### Calculated maximum shift of a host atom, defect formation energy and outward shift of the neighbours of point defects in crystals that contain bismuth

Listed below are 9 point defects in crystals that contain bismuth with their maximum shift of a host atom, defect formation energy and outward shift of the neighbours. All values were computed with PET-OMat-S using UPET.

| crystal | crystal structure | defect | max. shift of a host atom (Å) | defect formation energy (eV) | mean outward shift of neighbours (Å) |
|---|---|---|---|---|---|
| GaFe6Bi | P-6m2 | Fe vacancy (site 2 of 2), cell of 23 atoms | 0.316 | 0.6 | -0.02 |
| BiSb3Te6 | – | Sb-on-Te antisite (site 4 of 6), sheet, cell of 20 atoms | 0.092 | 1.0 | -0.07 |
| InBi2SbTe6 | – | Sb-on-Te antisite (next to 1 Bi and 2 In), sheet, cell of 20 atoms | 0.280 | 1.0 | 0.00 |
| Li4InAg2Bi | R3m | Bi-on-Li antisite (site 4 of 4), cell of 32 atoms | 0.323 | 1.2 | 0.09 |
| Pt4Bi7Sb | R3 | Sb-on-Pt antisite (next to 6 Bi), cell of 24 atoms | 0.227 | 1.3 | 0.22 |
| Bi2Sb2Te5Se | – | Bi vacancy, sheet, cell of 19 atoms | 1.804 | 1.7 | 0.05 |
| In2Ni6BiSb | Pmm2 | In vacancy (site 2 of 2), cell of 29 atoms | 0.720 | 2.5 | 0.09 |
| LaLuPt2Bi2 | R3m | La-on-Pt antisite (next to 4 Bi, 1 La and 3 Lu), cell of 24 atoms | 0.291 | 4.6 | 0.18 |
| InBiO3 | R32 | In vacancy, cell of 29 atoms | 0.398 | 4.8 | 0.30 |

The In vacancy in InBiO3 has the largest outward shift of the neighbours in the table, 0.30 Å. The smallest is that of the Sb-on-Te antisite in BiSb3Te6, -0.07 Å. Crystals with a larger outward shift of the neighbours tend to have a higher defect formation energy. The trend does not hold for the Sb-on-Pt antisite in Pt4Bi7Sb relative to the In vacancy in In2Ni6BiSb: outward shift of the neighbours 0.22 Å against 0.09 Å, defect formation energy 1.3 eV against 2.5 eV. The crystal with the larger outward shift of the neighbours thus has the lower defect formation energy.